# Results for crystals that contain caesium: elastic constant C33, volume per atom and formation energy

Here are 9 crystals that contain caesium. For each one we give the elastic constant C33, volume per atom and formation energy, calculated with PET-OMat-S in UPET.

```
crystal,C33 (GPa),volume per atom (Å³),formation energy (eV/atom)
Cs2Ba3Sr3 (R3m),18,67.19,0.1478
Cs6AsP (P-6m2),23,49.89,-0.2081
Cs2SnPCl (P-6m2),40,43.14,-0.8383
Cs2MnNiI6 (P-3m1),29,41.02,-0.9325
CsRbSn2Br6 (P4/mmm),43,40.84,-1.3409
CsHf2P2 (I4/mmm),43,30.65,-0.7357
CsSrAl7Ge (P4mm),77,23.62,-0.0675
CsNaSnN2 (P-4m2),60,22.63,0.3066
CsFeNiAs2 (I-4m2),52,22.36,-0.3500
```

The volume per atom and the elastic constant C33 mostly move in opposite directions here. Where the volume per atom is larger, the elastic constant C33 is usually lower. Compare CsSrAl7Ge with CsFeNiAs2. The volume per atom is 23.62 Å³ for CsSrAl7Ge and 22.36 Å³ for CsFeNiAs2. By the tendency, you would expect the opposite of what we find: the elastic constant C33 of CsSrAl7Ge is higher, 77 GPa against 52 GPa. Of all crystals here, CsSrAl7Ge has the highest elastic constant C33: 77 GPa. Cs2Ba3Sr3 has the lowest elastic constant C33: 18 GPa.